For 9 yttrium vacancies I calculated the maximum shift of a host atom, defect formation energy and outward shift of the neighbours with PBEsol, using VASP, and the following table sets out the results.

| crystal | crystal structure | defect | max. shift of a host atom (Å) | defect formation energy (eV) | mean outward shift of neighbours (Å) |
|---|---|---|---|---|---|
| YC2 | I4/mmm | Y vacancy, cell of 23 atoms | 0.058 | 4.70 | 0.05 |
| YNi2B2C | I4/mmm | Y vacancy, cell of 29 atoms | 0.075 | 4.91 | 0.03 |
| Y2PCl3 | P4/mmm | Y vacancy, cell of 23 atoms | 0.097 | 5.42 | 0.06 |
| YScAlN3 | P3m1 | Y vacancy, cell of 23 atoms | 0.127 | 7.94 | 0.11 |
| YAg | CsCl type | Y vacancy, cell of 31 atoms | 0.160 | 1.52 | 0.14 |
| YHg | CsCl type | Y vacancy, cell of 31 atoms | 0.161 | 1.81 | 0.05 |
| Y2ScInN4 | R3m | Y vacancy (site 1 of 2), cell of 31 atoms | 0.165 | 8.81 | 0.16 |
| YInO3 | R32 | Y vacancy, cell of 29 atoms | 0.255 | 13.50 | 0.18 |
| La4Y2O9 | C2/m | Y vacancy, cell of 29 atoms | 0.842 | 12.36 | 0.36 |

Broadly, I see maximum shift of a host atom and outward shift of the neighbours rising and falling together here, in the sense that a larger maximum shift of a host atom tends to come with a larger outward shift of the neighbours. I would point to the Y vacancy in YHg and the Y vacancy in YScAlN3 as a case that goes against this. Although the Y vacancy in YHg has the larger maximum shift of a host atom (0.161 Å, compared with 0.127 Å), its outward shift of the neighbours (0.05 Å) is smaller than that of the Y vacancy in YScAlN3 (0.11 Å). I find the largest outward shift of the neighbours for the Y vacancy in La4Y2O9, at 0.36 Å, and the smallest for the Y vacancy in YNi2B2C, at 0.03 Å.